### Screening of crystals that contain strontium by degree of spin polarisation near the Fermi level, maximum atomic spin moment and density of states near the Fermi level

We ran PBE+U calculations in GPAW 26.7.0 for 8 crystals that contain strontium. The table gives the resulting degree of spin polarisation near the Fermi level, maximum atomic spin moment and density of states near the Fermi level for each of them. The geometries used here come from an earlier relaxation with PBEsol.

```
crystal    structure  degree of spin polarisation (%)  max. spin moment of an atom (μB)  DOS within 0.2 eV of the Fermi level (states/eV per atom)
Sr2VFeO6      P4/mmm                           100.00                             3.995                                                      0.117
Sr2VSbO6      P4/mmm                            77.87                             1.724                                                      0.144
Sr2FeCoO6      Fm-3m                            59.90                             3.619                                                      0.505
SrCoCO2       P4/mmm                            46.93                             1.669                                                      0.423
Sr2FeCoO6     P4/mmm                            46.19                             3.584                                                      0.413
SrFeCO2       P4/mmm                            33.87                             3.247                                                      0.195
Sr2FeCuO6      Fm-3m                            32.17                             3.190                                                      0.478
SrFeTeO         Cmcm                            19.29                             3.547                                                      0.065
```

The degree of spin polarisation near the Fermi level does not follow the maximum atomic spin moment in any obvious way here. At the top of the range, the maximum atomic spin moment of Sr2VFeO6 is largest, at 3.995 μB. At the bottom sits SrCoCO2, with 1.669 μB.